The change in volume per atom and distance to the site's neighbours shown below were computed for 13 point defects in crystals that contain sulfur using PET-OMat-S+D3(BJ) in UPET 0.3.1.

```
crystal,crystal structure,defect,change in volume (%),mean distance to neighbours (Å)
CsCSN,Pnma,"Al-doped, cell of 32 atoms",1.71,1.80
TaCu3S4,P-43m,"P-doped, cell of 32 atoms",-0.07,2.32
Mo2SeS3,Cm,25% Ta,1.63,2.48
ZrTiSn2S8,P3m1,12.5% P,-0.91,2.50
Al2SeS,P-6m2,"Cl-doped, cell of 72 atoms",0.28,2.51
Ga4TeSeS2,P3m1,"Sn-doped, cell of 32 atoms",1.78,2.57
MoSeS,P3m1,"In-doped, cell of 36 atoms",1.78,2.69
ZrHf2SnS8,P2/m,"Bi-doped, cell of 24 atoms",2.15,2.69
PtSnS,P2_13,25% I,7.36,2.72
Sn5Se3S7,P3m1,14.3% As,1.47,2.84
CdHgS2,P3m1,12.5% Br,4.69,2.88
AgBiSCl2,Cmcm,"Sn-doped, cell of 30 atoms",-0.47,2.99
KNiPS4,P4_2/mnm,"Ba-doped, cell of 28 atoms",-0.71,3.29
```

Within this table, the distance to the site's neighbours and the change in volume per atom show no clear relation to each other. Although the distance to the site's neighbours of In-doped MoSeS (2.69 Å) is close to that of PtSnS with 25% I (2.72 Å), the change in volume per atom is quite different: 1.78 % for In-doped MoSeS against 7.36 % for PtSnS with 25% I. Of all entries, PtSnS with 25% I shows the largest change in volume per atom and ZrTiSn2S8 with 12.5% P the smallest.